## Crystals that contain titanium: maximum zone-centre phonon frequency without LO shift, mean nearest-neighbour distance and minimum optical phonon frequency

The table lists maximum zone-centre phonon frequency without LO shift, mean nearest-neighbour distance and minimum optical phonon frequency for 7 crystals that contain titanium. All values were calculated at the PET-OMat-S level with UPET.

```
crystal     structure  max. phonon at Γ, no LO shift (cm⁻¹)  mean nearest-neighbour distance (Å)  min. optical phonon at Γ (cm⁻¹)
BaTiPt4         F-43m                                 205.0                                 2.89                           -82.02
TiAl6Mo        P4/mmm                                 368.4                                 2.70                           141.90
TiNbAl2Ru4     P4/mmm                                 350.6                                 2.65                           143.71
TiWSiC            R3m                                 673.2                                 2.25                           123.74
TiTa2Nb2N5       R-3m                                 518.3                                 2.19                            68.60
TiTaC            P3m1                                 613.7                                 2.16                           189.85
TiTaNbN3         Imm2                                 565.2                                 2.15                           -80.24
```

Of all entries, BaTiPt4 has the largest mean nearest-neighbour distance, 2.89 Å. TiTaNbN3 has the smallest one, 2.15 Å. Where the mean nearest-neighbour distance is larger, the maximum zone-centre phonon frequency without LO shift is usually lower. Compare TiWSiC (mean nearest-neighbour distance 2.25 Å, maximum zone-centre phonon frequency without LO shift 673.2 cm⁻¹) with TiTaNbN3 (mean nearest-neighbour distance 2.15 Å, maximum zone-centre phonon frequency without LO shift 565.2 cm⁻¹). Here the crystal with the larger mean nearest-neighbour distance has the higher maximum zone-centre phonon frequency without LO shift. A negative frequency in the table below is an imaginary one. Its presence tells us the structure cannot stay in this form.